**Calculated band gaps of crystals of space group R-3m**

For 10 crystals of space group R-3m, we calculated the band gaps using WC as implemented in SIESTA, and the results are collected here. Structural relaxation was done separately, with r2SCAN. Unlike the other columns, the mean atomic mass follows from the composition.

```
crystal	band gap (eV)	mean atomic mass (u)
K2CaC2O6	4.386	21.66
K2SrC2O6	4.012	25.98
K2MgC2O6	3.995	20.23
LaCdPO	1.393	74.57
TiSn3S8	0.476	55.04
CoNi4Si10	0.000	38.30
Ta3W2C5	0.000	97.06
Cd3HgSe4	0.000	106.71
AlCu	0.000	45.26
TaNbP2	0.000	83.95
```

Crystals with a larger band gap tend to have a lower mean atomic mass. The trend does not hold for LaCdPO and CoNi4Si10. Although LaCdPO has the larger band gap (1.393 eV versus 0.000 eV), its mean atomic mass of 74.57 u is higher than the 38.30 u of CoNi4Si10. The series K2MgC2O6 3.995 eV, K2CaC2O6 4.386 eV, K2SrC2O6 4.012 eV gives a band gap without a consistent direction.